Below are 17 point defects in crystals that contain silicon. For each one, the table shows the change in volume per atom and distance to the site's neighbours that come out of our PET-MAD-S 1.6 calculations in UPET 0.3.1.

```
crystal     crystal structure                                         defect  change in volume (%)  mean distance to neighbours (Å)
Si10GeSn                   Cm                                        3.33% P                  -0.6                            2.360
Si3Ge3N8                 R-3m                     Al-doped, cell of 28 atoms                   1.6                            1.870
Si2Ge                    P3m1                      B-doped, cell of 54 atoms                  -1.6                            2.092
NbSiC2                    R3m                     In-doped, cell of 28 atoms                   3.5                            2.225
PdPtSiGe               Pmn2_1                                         25% Bi                   7.1                            2.895
Ru2SiGe                P4/mmm                     Cu-doped, cell of 32 atoms                  -0.8                            2.632
Si3Sn2Pb3                P3m1                                        16.7% P                   1.0                            2.668
ZnSiAs2                   R3m                     Ga-doped, cell of 28 atoms                   0.4                            2.435
Zr2SiGe                Pmn2_1                                       12.5% Ga                   0.6                            2.790
Si2Ge3Sn                 P3m1                                        16.7% P                  -1.6                            2.426
ZrTiSi2                Pmn2_1  25% Hf, −3% biaxial strain in the (001) plane                  -0.3                            2.727
Si                    diamond                     Sb-doped, cell of 32 atoms                   1.7                            2.566
Si2GeSnC2                P3m1                      B-doped, cell of 24 atoms                   1.3                            2.140
TiCoSi                  P-62m                                       16.7% As                   1.0                            2.459
SrCaAl4Si4               P2/m                                       12.5% In                   1.8                            2.657
TaSiC2                 P6_3mc                                        4.17% N                  -0.5                            1.967
CaSiGe                    R3m                                       6.25% Sb                   0.8                            2.641
```

In this table, change in volume per atom and distance to the site's neighbours don't track each other in any clear way.